# Calculated minimum optical phonon frequency, lattice parameter a and density of crystals with the cubic perovskite structure

For 8 crystals with the cubic perovskite structure, the minimum optical phonon frequency, lattice parameter a and density were calculated with PET-MAD-S 1.6 using UPET. The results are collected in the following table. Unlike the other columns, the mean atomic mass is not obtained from the calculations but from the composition.

```
crystal,mean atomic mass (u),min. optical phonon at Γ (cm⁻¹),a (Å),density (g/cm³)
KSnI3,108,-47.8,6.186,3.8
CsCdF3,60,82.1,4.473,5.6
LiTaO3,47,-231.1,3.930,6.5
NaTaO3,50,-71.5,3.946,6.8
KTaO3,54,-80.6,3.994,7.0
LiPbF3,54,-77.9,3.870,7.8
BaPbO3,79,75.2,4.297,8.2
AgHgH3,62,-280.4,3.870,8.9
```

CsCdF3 shows the highest minimum optical phonon frequency, 82.1 cm⁻¹, whereas AgHgH3 shows the lowest, −280.4 cm⁻¹. In most cases, a crystal with a larger lattice parameter a also has a higher minimum optical phonon frequency. Comparing LiTaO3 with LiPbF3 gives a counterexample. The lattice parameter a is larger for LiTaO3 (3.930 Å against 3.870 Å), while the minimum optical phonon frequency is lower (−231.1 cm⁻¹ against −77.9 cm⁻¹). Although the lattice parameter a is almost identical for LiTaO3 and LiPbF3, at 3.930 Å and 3.870 Å, their minimum optical phonon frequency differs markedly: −231.1 cm⁻¹ against −77.9 cm⁻¹. The minimum optical phonon frequency is not monotonic in the series LiTaO3 −231.1 cm⁻¹, NaTaO3 −71.5 cm⁻¹, KTaO3 −80.6 cm⁻¹, in which one element descends through its group. Where a phonon frequency appears with a minus sign in the table, it represents an imaginary mode. The structure in question is therefore not stable in this arrangement.